We calculated the effective electron mass, band gap and maximum atomic spin moment of 7 crystals that contain chromium with r2SCAN+rVV10, using the unnamed plane-wave code, and collected the results in this table.

```
crystal,electron mass (mₑ),band gap (eV),max. spin moment of an atom (μB)
MnCrAl2Cl4O4 (Fmm2),1.011,0.510,3.30
ZnCr2S4 (spinel),0.309,0.877,2.76
MnCr2S4 (spinel),0.565,1.067,4.13
Cr2SiGeSe6 (R3),0.523,1.232,2.96
Cr2SiGeS6 (R3),1.444,1.272,2.80
CrClO (Pmmn),1.552,1.554,2.44
Rb3Cr2Cl9 (P6_3/mmc),2.058,2.370,2.64
```

Among these, Rb3Cr2Cl9 has the largest band gap (2.370 eV) and MnCrAl2Cl4O4 has the smallest band gap (0.510 eV). There is a general tendency here: the effective electron mass is mostly larger where the band gap is larger. Cr2SiGeSe6 doesn't follow this tendency: its band gap is larger than that of MnCrAl2Cl4O4 (1.232 eV against 0.510 eV), yet its effective electron mass is smaller (0.523 mₑ against 1.011 mₑ).